For 10 crystals that contain indium, the formation energy and mean nearest-neighbour distance were calculated with r2SCAN, using the unnamed code, and the results are collected in the following table.

```
crystal             formation energy (eV/atom)  mean nearest-neighbour distance (Å)
In7Ag (P-6m2)                             0.06                               3.2345
InPd7 (Fm-3m)                            -0.25                               2.7933
AlIn3Au2Sb6 (C222)                       -0.06                               2.7140
AlGa2InSb4 (Pm)                          -0.22                               2.6783
InPt5Si (P4/mmm)                         -0.60                               2.5491
MgIn2S4 (spinel)                         -1.07                               2.5150
GaInAg2Se4 (I-4)                         -0.54                               2.5043
Al5InP6 (Cm)                             -0.67                               2.3780
In3As2N (Cmc2_1)                         -0.22                               2.3361
Sc5InN6 (C2/m)                           -1.80                               2.2316
```

Of the crystals listed, In7Ag has the largest mean nearest-neighbour distance, at 3.2345 Å, and Sc5InN6 the smallest mean nearest-neighbour distance, at 2.2316 Å. The mean nearest-neighbour distance and the formation energy rise together in most cases, though not in every pair of crystals. InPt5Si departs from this trend. Its mean nearest-neighbour distance is larger than that of In3As2N (2.5491 Å against 2.3361 Å), yet its formation energy is lower (-0.60 eV/atom against -0.22 eV/atom).